Band gap and refractive index at 589 nm of crystals of four elements

This table holds band gap and refractive index at 589 nm of 11 crystals of four elements. Each value is a PBEsol result from VASP 6.6.1.

| crystal | structure | band gap (eV) | refractive index at 589 nm |
|---|---|---|---|
| Sc2CuAgS4 | I-4 | 1.30 | 3.888 |
| CaNbVO6 | Cm | 2.61 | 2.600 |
| Mg4ZnHgAs4 | P3m1 | 0.00 | 4.578 |
| CsCd4AsN2 | P4/mmm | 0.00 | 3.533 |
| ScInC3N6 | Cm | 1.49 | 2.849 |
| ZnCdC2N4 | P-3m1 | 2.13 | 2.397 |
| Mg3ZnSe2S2 | Cmm2 | 2.29 | 2.516 |
| Mg2SiSnAs4 | I-4 | 1.02 | 4.330 |
| ScInAg2S4 | P2/m | 0.82 | 3.334 |
| ZnBePb2As4 | I-42m | 0.00 | 3.447 |
| CsMg4AsN2 | P4/mmm | 0.35 | 3.050 |

4.578 for Mg4ZnHgAs4 is the highest refractive index at 589 nm listed. The lowest is 2.397, for ZnCdC2N4. Sorting by band gap brings out an inverse trend. A larger band gap generally means a lower refractive index at 589 nm. Against the trend, Sc2CuAgS4 has a larger band gap than CsMg4AsN2, 1.30 eV against 0.35 eV, and a refractive index at 589 nm that is higher, 3.888 against 3.050. Likewise, Mg2SiSnAs4 does not follow the rule when set against ZnBePb2As4. Its band gap is larger (1.02 eV against 0.00 eV), but its refractive index at 589 nm is higher (4.330 against 3.447). Whether every one of these crystals can be made is not shown by such calculations. Some are known only on paper.